# Results for density of states near the Fermi level and maximum atomic spin moment of point defects in crystals that contain zirconium

In the table that follows, 6 point defects in crystals that contain zirconium are listed together with their density of states near the Fermi level and maximum atomic spin moment, as calculated with PBEsol in VASP.

```json
[
  {"crystal": "ZrCo2", "crystal structure": "cubic Laves", "defect": "Ir-doped, cell of 24 atoms", "DOS within 0.4 eV of the Fermi level (states/eV per atom)": 1.23, "max. spin moment of an atom (μB)": 0.0},
  {"crystal": "ZrFe4P2", "crystal structure": "P4_2/mnm", "defect": "O-doped, cell of 28 atoms", "DOS within 0.4 eV of the Fermi level (states/eV per atom)": 1.03, "max. spin moment of an atom (μB)": 1.0},
  {"crystal": "ZrCoNiSi2", "crystal structure": "I-4m2", "defect": "Sc-doped, cell of 25 atoms", "DOS within 0.4 eV of the Fermi level (states/eV per atom)": 0.66, "max. spin moment of an atom (μB)": 0.4},
  {"crystal": "ZrTi3CrN5", "crystal structure": "I4mm", "defect": "16.7% Sn", "DOS within 0.4 eV of the Fermi level (states/eV per atom)": 0.46, "max. spin moment of an atom (μB)": 2.3},
  {"crystal": "ZrTi2N3", "crystal structure": "Immm", "defect": "10% Mn", "DOS within 0.4 eV of the Fermi level (states/eV per atom)": 0.41, "max. spin moment of an atom (μB)": 3.6},
  {"crystal": "ZrTi2CN2", "crystal structure": "I4/mmm", "defect": "Fe-doped, cell of 30 atoms", "DOS within 0.4 eV of the Fermi level (states/eV per atom)": 0.37, "max. spin moment of an atom (μB)": 3.0}
]
```

At one end of the range lies Ir-doped ZrCo2, with a density of states near the Fermi level of 1.23 states/eV per atom, and at the other end lies Fe-doped ZrTi2CN2, with a density of states near the Fermi level of 0.37 states/eV per atom. The density of states near the Fermi level tends to be lower where the maximum atomic spin moment is larger. The tendency does not hold for O-doped ZrFe4P2 and Sc-doped ZrCoNiSi2. Here O-doped ZrFe4P2 has the larger maximum atomic spin moment (1.0 μB, against 0.4 μB for Sc-doped ZrCoNiSi2), but its density of states near the Fermi level, 1.03 states/eV per atom, is higher than the 0.66 states/eV per atom found for Sc-doped ZrCoNiSi2. The mean density of states near the Fermi level is 0.41 states/eV per atom among the 3 crystals that contain titanium and 0.97 states/eV per atom among the remaining ones.